The table below lists the net spin moment per atom, surface energy and mean nearest-neighbour distance of 11 films with (110) faces, calculated at the PBE level with Quantum ESPRESSO.

| crystal | crystal structure | film | net moment per atom (μB) | surface energy (J/m²) | mean nearest-neighbour distance (Å) |
|---|---|---|---|---|---|
| FeCo(110) | CsCl type | 16.1 Å | 2.28 | 2.29 | 2.4394 |
| MnNi(110) | CsCl type | 8.3 Å | 2.19 | 1.74 | 2.4745 |
| Fe2NiRu(110) | P4/mmm | 4.2 Å | 1.97 | 2.02 | 2.4419 |
| Co(110) | fcc | 13.7 Å | 1.74 | 2.48 | 2.4262 |
| FeNi(110) | P4/mmm | 8.9 Å | 1.72 | 2.36 | 2.4824 |
| MnPtSb(110) | half-Heusler | 11.0 Å | 1.35 | 1.01 | 2.6426 |
| MnAlAu2(110) | Heusler | 4.5 Å | 1.15 | 0.93 | 2.7322 |
| MnNi2Ge(110) | Heusler | 8.2 Å | 1.09 | 1.30 | 2.4709 |
| NbCrO4(110) | I4_1md | 4.7 Å | 0.50 | 0.86 | 1.8678 |
| Ti2CrN3(110) | I4/mmm | 4.2 Å | 0.40 | 1.15 | 2.0381 |
| CoGe(110) | CsCl type | 10.4 Å | 0.33 | 0.60 | 2.4571 |

There is a general tendency for the net spin moment per atom to be larger where the surface energy is higher. Compare FeNi(110) with MnNi(110): surface energy 2.36 J/m² against 1.74 J/m², net spin moment per atom 1.72 μB against 2.19 μB. Here the higher surface energy comes with a smaller net spin moment per atom, contrary to the tendency.

At the top of the range for net spin moment per atom is FeCo(110), with 2.28 μB. At the bottom is CoGe(110), with 0.33 μB. Averaged over the 3 crystals that contain iron, the net spin moment per atom is 1.99 μB. For the others the mean is 1.09 μB.